# Computed density, minimum direct gap and mean nearest-neighbour distance of crystals that contain oxygen

LDA+U calculations in the unnamed plane-wave code supplied the density, minimum direct gap and mean nearest-neighbour distance of the 11 crystals that contain oxygen in the following table. The column of mean atomic mass derives from the formula alone, not from the calculations.

| crystal | structure | density (g/cm³) | mean atomic mass (u) | minimum direct gap (eV) | mean nearest-neighbour distance (Å) |
|---|---|---|---|---|---|
| KPb2BiO6 | I-42m | 8.842 | 75.8 | 1.2 | 2.2309 |
| SrCaZr2O6 | P4/mmm | 4.965 | 40.6 | 3.4 | 2.2083 |
| KZr2BiO6 | I-42m | 6.605 | 52.7 | 2.5 | 2.1714 |
| YAgO2 | P6_3/mmc | 6.066 | 57.2 | 3.0 | 2.0642 |
| KGe2BiO6 | I-42m | 7.650 | 48.9 | 1.4 | 2.0107 |
| CsLiMoO4 | F-43m | 3.538 | 42.8 | 4.5 | 2.0032 |
| TiO2 | P4_2/mnm | 4.335 | 26.6 | 2.3 | 1.9402 |
| Al4O5 | Cmcm | 3.478 | 20.9 | 1.1 | 1.8075 |
| Li2O | Pn-3m | 1.470 | 10.0 | 3.4 | 1.7631 |
| TiSiN2O | P2_1 | 2.878 | 24.0 | 2.8 | 1.7013 |
| SiGeN2O | P2_1 | 3.810 | 28.9 | 4.0 | 1.6851 |

On the whole, the density is higher where the mean nearest-neighbour distance is larger. The tendency fails for SrCaZr2O6 relative to KGe2BiO6: the mean nearest-neighbour distance is larger for SrCaZr2O6 (2.2083 Å, as against 2.0107 Å), whereas the density is lower (4.965 g/cm³, as against 7.650 g/cm³). KGe2BiO6 and CsLiMoO4 are close in mean nearest-neighbour distance, at 2.0107 Å and 2.0032 Å, yet distinctly apart in density, at 7.650 g/cm³ and 3.538 g/cm³.